**Crystals that contain bismuth: density and volume per atom**

The table lists the density and volume per atom of 9 crystals that contain bismuth, calculated with MACE-MPA-0 in MACE. Unlike the other columns, the mean atomic mass follows from the chemical formula rather than from calculation.

| crystal | structure | density (g/cm³) | volume per atom (Å³) | mean atomic mass (u) |
|---|---|---|---|---|
| KTi2BiO6 | P4/mmm | 6.0 | 12.1 | 44 |
| TiRuBi2O6 | R-3m | 8.4 | 13.1 | 66 |
| In3Au8Bi | P-6m2 | 14.3 | 20.5 | 177 |
| MgGeBiN | P3m1 | 5.9 | 22.6 | 80 |
| CsTlBi2O4 | C2 | 6.4 | 26.6 | 102 |
| Ge2Bi2Se5 | Cm | 6.1 | 28.9 | 106 |
| PbBi5 | P-62m | 10.9 | 31.8 | 209 |
| TlBiTeSe | C2/m | 7.7 | 33.6 | 155 |
| BiSb3 | R-3m | 7.1 | 33.7 | 144 |

A larger volume per atom is mostly accompanied by a higher mean atomic mass. Compared with In3Au8Bi, Ge2Bi2Se5 has a larger volume per atom (28.9 Å³ against 20.5 Å³), while its mean atomic mass is lower (106 u against 177 u). Among the listed crystals, volume per atom is largest for BiSb3 (33.7 Å³) and smallest for KTi2BiO6 (12.1 Å³).